**Table of volume per atom and density for crystals of four elements**

The table below lists the volume per atom and density of 7 crystals of four elements, all calculated with PBE in VASP 6.6.1.

| crystal | structure | volume per atom (Å³) | density (g/cm³) |
|---|---|---|---|
| Sc2PbB2S7 | R32 | 30.19 | 2.489 |
| MgZnPI | P3m1 | 29.39 | 3.497 |
| MgCd3HgTe5 | R3m | 35.99 | 5.537 |
| In2B3Sb4P | R3m | 22.30 | 5.808 |
| Zr2HfTiO8 | Amm2 | 11.16 | 6.654 |
| Ba2RuPbO6 | C2/m | 15.07 | 7.482 |
| ZrHfNbN3 | Imm2 | 11.54 | 9.703 |

A larger volume per atom tends to go with a lower density, although not in every case. Comparing MgCd3HgTe5 and Sc2PbB2S7 shows an exception. The volume per atom is larger for MgCd3HgTe5 (35.99 Å³) than for Sc2PbB2S7 (30.19 Å³). The density, however, is higher for MgCd3HgTe5 (5.537 g/cm³) than for Sc2PbB2S7 (2.489 g/cm³). The higher density of MgCd3HgTe5 comes from the mass of its atoms. They average 120.0 u, compared with 45.3 u in Sc2PbB2S7, which more than makes up for the larger volume per atom of MgCd3HgTe5. MgCd3HgTe5 has the largest volume per atom in the table, at 35.99 Å³, while Zr2HfTiO8 has the smallest volume per atom, at 11.16 Å³. Calculations of this kind do not show whether all of these crystals can be made, and some of them exist only on paper.